# Transverse speed of sound, maximum zone-centre phonon frequency without LO shift, elastic constant C11 and estimated Vickers hardness of crystals that contain arsenic

Calculations with PET-OMat-S in UPET were carried out for 13 crystals that contain arsenic, and the resulting transverse speed of sound, maximum zone-centre phonon frequency without LO shift, elastic constant C11 and estimated Vickers hardness are tabulated below.

```
crystal              transverse speed of sound (km/s)  max. phonon at Γ, no LO shift (cm⁻¹)  C11 (GPa)  estimated Vickers hardness (GPa)
AlIn3Sb3As (R3m)                                  2.1                                198.96      70.24                                 3
In5SbAs4 (I-4m2)                                  2.1                                206.11      80.84                                 4
In2AsP (I-42d)                                    2.4                                300.24      77.87                                 4
In3AsP2 (P-4m2)                                   2.5                                307.32     100.00                                 4
Al4Ga4Sb5As3 (P3m1)                               2.6                                347.56      93.20                                 5
AlInAs2 (R3m)                                     2.6                                335.06     102.38                                 5
Al2SbAs (R3m)                                     2.9                                348.88     103.65                                 5
Ga4SbAs2P (R3m)                                   2.7                                336.31     106.54                                 5
Al4SbAs2P (R3m)                                   3.2                                409.59     114.34                                 5
AlGa2As3 (R3)                                     2.9                                342.41     117.77                                 6
Al3Ga2As4P (R3m)                                  3.2                                421.70     128.54                                 6
Al5As4P (R3m)                                     3.5                                430.33     131.99                                 6
AlGa2AsN2 (P3m1)                                  3.4                                686.13     174.48                                 9
```

A tendency is seen for the transverse speed of sound to be higher in crystals whose maximum zone-centre phonon frequency without LO shift is higher. Al4Ga4Sb5As3 does not follow this tendency. Compared with Ga4SbAs2P, it has the higher maximum zone-centre phonon frequency without LO shift (347.56 cm⁻¹ against 336.31 cm⁻¹), but the lower transverse speed of sound (2.6 km/s against 2.7 km/s). For the 5 crystals that contain indium, the transverse speed of sound averages 2.3 km/s. The remaining crystals average 3.0 km/s.